Calculated density and mean nearest-neighbour distance of crystals that contain phosphorus

The density and mean nearest-neighbour distance shown below were not measured but calculated, with PET-MAD-S 1.6 in UPET 0.3.1, for 12 crystals that contain phosphorus.

| crystal | density (g/cm³) | mean nearest-neighbour distance (Å) |
|---|---|---|
| AlGa2PN2 (P3m1) | 4.574 | 1.9984 |
| InP (R-3m) | 4.695 | 2.3876 |
| YPO4 (I4_1/amd) | 4.254 | 1.6689 |
| B3PN2 (I-4m2) | 3.331 | 1.6669 |
| B6As2PN3 (P31m) | 4.217 | 1.7130 |
| Al5Sb2As2P (R3m) | 3.722 | 2.4823 |
| B6AsP5 (Cm) | 3.398 | 1.9671 |
| AuHgPbP2 (Cm) | 9.605 | 2.5075 |
| SrCd2P2 (P-3m1) | 5.186 | 2.7371 |
| InAgPBr (I2_12_12_1) | 4.861 | 2.5180 |
| AlGaIn2P4 (Pm) | 4.079 | 2.4120 |
| In3AsP2 (Pmn2_1) | 5.011 | 2.5695 |

If we sort the table by mean nearest-neighbour distance, SrCd2P2 comes out on top with 2.7371 Å, and B3PN2 sits at the bottom with 1.6669 Å. There is a clear trend between the mean nearest-neighbour distance and the density. On the whole, the crystals with a larger mean nearest-neighbour distance also show a higher density. Not every pair follows the trend, however. Al5Sb2As2P has a larger mean nearest-neighbour distance than AlGa2PN2, with 2.4823 Å compared with 1.9984 Å, but its density of 3.722 g/cm³ is lower than the 4.574 g/cm³ of AlGa2PN2.